**Crystals of space group F-43m: elastic constant C12, longitudinal speed of sound, elastic constant C11 and formation energy**

We calculated the elastic constant C12, longitudinal speed of sound, elastic constant C11 and formation energy of 8 crystals of space group F-43m with PET-MAD-S 1.6 in UPET, and the results are listed below.

| crystal | C12 (GPa) | longitudinal speed of sound (km/s) | C11 (GPa) | formation energy (eV/atom) |
|---|---|---|---|---|
| CsNaGeBr6 | 7.7 | 2.516 | 28.5 | −1.214 |
| Na2AuSn | 36.7 | 3.136 | 60.5 | −0.341 |
| LaYMgOs | 43.6 | 3.361 | 96.7 | −0.051 |
| KMg2Ga | 21.3 | 3.386 | 28.6 | 0.184 |
| CsNaGeF6 | 24.8 | 3.436 | 38.4 | −2.940 |
| Na2CdGe | 25.0 | 3.535 | 47.9 | −0.153 |
| LuYZnOs | 79.5 | 3.651 | 131.4 | −0.395 |
| Na2CdSi | 28.6 | 4.056 | 58.9 | −0.025 |

The formation energy ranges from −2.940 eV/atom for CsNaGeF6 up to 0.184 eV/atom for KMg2Ga. In this table, the formation energy and the longitudinal speed of sound show no clear relation to each other. Taking the 3 crystals that contain germanium on their own, their formation energy averages −1.436 eV/atom. For the remaining crystals the mean is −0.126 eV/atom.